**Crystals of three elements: volume per atom, density of states near the Fermi level and density**

For this exercise, 18 crystals of three elements were calculated with r2SCAN in the unnamed plane-wave code, and the table gives their volume per atom, density of states near the Fermi level and density. Unlike the other columns, the mean atomic mass comes straight from the formula and not from the calculations.

| crystal | mean atomic mass (u) | volume per atom (Å³) | DOS within 0.2 eV of the Fermi level (states/eV per atom) | density (g/cm³) |
|---|---|---|---|---|
| Zr4NbN5 (R-3m) | 52.78 | 11.8 | 0.357 | 7.44 |
| MnNi2P (Heusler) | 50.82 | 11.3 | 0.491 | 7.46 |
| Al2Cu3Ru3 (R-3m) | 68.48 | 12.8 | 0.666 | 8.87 |
| ScNbC2 (R-3m) | 40.47 | 11.8 | 0.138 | 5.71 |
| InCuAg2 (P-6m2) | 98.53 | 17.5 | 0.257 | 9.35 |
| Ti2PtRh (P4/mmm) | 98.43 | 15.2 | 1.118 | 10.73 |
| NbMo3N4 (P4/mmm) | 54.60 | 10.3 | 0.681 | 8.84 |
| Ga2BC2 (I4/mmm) | 34.86 | 10.9 | 0.145 | 5.31 |
| Al2Ni3Cu (P-6m2) | 48.93 | 11.6 | 0.459 | 7.03 |
| NiRuGe (P4/nmm) | 77.46 | 13.1 | 0.522 | 9.80 |
| TiNbB4 (P6/mmm) | 30.67 | 8.9 | 0.235 | 5.75 |
| TiAlRu2 (Heusler) | 69.25 | 13.9 | 0.855 | 8.30 |
| Ba3MgO (Pm-3m) | 90.46 | 35.0 | 0.899 | 4.29 |
| BaPd2As2 (P4/mmm) | 100.00 | 22.3 | 0.303 | 7.45 |
| Ti3CN2 (P-3m1) | 30.60 | 9.7 | 0.378 | 5.24 |
| CrGaCo2 (Heusler) | 59.90 | 11.4 | 0.611 | 8.71 |
| TiAl5Ir (P4/mmm) | 53.57 | 16.1 | 0.396 | 5.51 |
| TiTaW2 (Heusler) | 149.12 | 16.4 | 1.139 | 15.14 |

Looking down the volume per atom column, the largest value belongs to Ba3MgO (35.0 Å³) and the smallest to TiNbB4 (8.9 Å³). Crystals with a higher mean atomic mass mostly have a larger volume per atom as well. Not every pair follows this. Although NbMo3N4 has a higher mean atomic mass than ScNbC2 (54.60 u against 40.47 u), its volume per atom is smaller (10.3 Å³ against 11.8 Å³).